### Results for crystals that contain zirconium: effective electron mass, mean nearest-neighbour distance, density and minimum direct gap

The values in this table were calculated, not taken from elsewhere: effective electron mass, mean nearest-neighbour distance, density and minimum direct gap for 9 crystals that contain zirconium, from PBEsol runs in VASP.

| crystal | structure | electron mass (mₑ) | mean nearest-neighbour distance (Å) | density (g/cm³) | minimum direct gap (eV) |
|---|---|---|---|---|---|
| Zr2SiGeO8 | C2 | 0.76 | 1.7273 | 2.342 | 4.8 |
| ZrHf2SiO8 | C222 | 0.77 | 1.9125 | 6.703 | 4.0 |
| Mg2ZrO4 | Imma | 1.13 | 2.0356 | 4.103 | 3.9 |
| BaCaZr2O6 | Imm2 | 0.93 | 2.1688 | 5.473 | 3.7 |
| Sr2ZrPbO6 | Amm2 | 0.27 | 2.1688 | 6.427 | 1.3 |
| Mg2ZrSnO6 | Fm-3m | 0.27 | 2.1726 | 4.501 | 0.9 |
| Sr3ZrHf2O9 | P-3m1 | 0.48 | 2.2205 | 6.825 | 3.8 |
| BaSrZrSnO6 | P4/mmm | 0.34 | 2.2222 | 6.272 | 2.2 |
| ZrZnCu2Se4 | I-42m | 0.59 | 2.4235 | 5.518 | 0.8 |

There was a general tendency for a larger mean nearest-neighbour distance to go with a smaller minimum direct gap. This did not hold for Sr3ZrHf2O9 compared with Sr2ZrPbO6. With a larger mean nearest-neighbour distance of 2.2205 Å against 2.1688 Å, Sr3ZrHf2O9 still had a larger minimum direct gap, 3.8 eV against 1.3 eV. In terms of minimum direct gap, Zr2SiGeO8 was at the top with 4.8 eV and ZrZnCu2Se4 at the bottom with 0.8 eV.